## Data set on crystals that contain tin, with basal-plane Drude plasma energy, electron–phonon coupling constant and formation energy

The values below were calculated, not measured. They cover basal-plane Drude plasma energy, electron–phonon coupling constant and formation energy for 8 crystals that contain tin and were obtained with r2SCAN in the unnamed code.

```
crystal	structure	basal-plane Drude plasma energy (eV)	electron–phonon coupling λ	formation energy (eV/atom)
Ni3CuSn2	P6/mmm	3.2	0.131	0.015
InNi3Sn2	P6/mmm	3.1	0.149	-0.241
CoAuSn2	P-3m1	6.8	0.350	-0.040
NiAuSnSb	P3m1	6.4	0.368	-0.175
CuAgSn	R-3m	7.2	0.373	0.106
InCuSn	R-3m	7.3	0.401	-0.009
InNiAuSn	P3m1	7.8	0.414	-0.212
AuSn	NiAs type	7.7	0.547	-0.131
```

In most pairs of crystals, the one with the larger electron–phonon coupling constant also had the higher basal-plane Drude plasma energy. The comparison of InNi3Sn2 with Ni3CuSn2 ran the other way. With 0.149 against 0.131, InNi3Sn2 had the larger electron–phonon coupling constant, yet its basal-plane Drude plasma energy of 3.1 eV was lower than the 3.2 eV of Ni3CuSn2. The largest electron–phonon coupling constant was found for AuSn, at 0.547. The smallest electron–phonon coupling constant was that of Ni3CuSn2, at 0.131. Of the crystals listed, 4 contain gold. Their mean electron–phonon coupling constant was 0.420, that of the others 0.264.